**Calculated band gap and surface energy for films that contain tin**

We calculated the band gap and surface energy of 16 films that contain tin with PBEsol, using PySCF, and collect the values below.

```
crystal           crystal structure    film  band gap (eV)  surface energy (J/m²)
Sn5Te4Se(11-20)                R-3m   8.8 Å           0.42                  0.328
SnPb5Se6(010)                  C2/m   6.4 Å           0.00                  0.560
IrSn(10-10)               NiAs type  13.8 Å           0.00                  1.405
AlAu2Sn(11-20)                P-6m2   6.1 Å           0.00                  0.841
PdSnS(010)                   Pca2_1  18.3 Å           0.00                  1.139
GeSnTeS(11-20)                  R3m   4.2 Å           0.98                  0.252
Ge2SnSe3(010)                    Cm   6.0 Å           0.60                  0.442
CdSnSb2(11-20)                 P3m1   6.9 Å           0.00                  0.361
SnSeS(110)                   I4_1md  10.6 Å           0.49                  0.358
KSn2AsBr2(11-20)              P-6m2   8.3 Å           0.48                  0.284
Ge2SnSe2S(11-20)               P3m1   5.9 Å           0.45                  0.465
SnSb(100)                     I-4m2   6.0 Å           0.00                  0.346
SnPbTeS(11-20)                  R3m   4.3 Å           1.13                  0.248
Si2Sn(100)                   I4/mmm   5.0 Å           0.00                  0.596
SnGeSiC(11-20)                  R3m   5.6 Å           0.00                  1.188
CdSnP2(11-20)                  P3m1   6.2 Å           0.17                  0.564
```

- At the top of the surface energy range stands IrSn(10-10) with 1.405 J/m². At the bottom stands SnPbTeS(11-20) with 0.248 J/m².
- The band gap and the surface energy tend to move in opposite directions. Where the band gap is larger, the surface energy is mostly lower.
- Compare CdSnP2(11-20) and SnSb(100): the band gap is 0.17 eV for CdSnP2(11-20) and 0.00 eV for SnSb(100), while the surface energy is 0.564 J/m² and 0.346 J/m². Against the tendency, the surface energy of CdSnP2(11-20) is higher.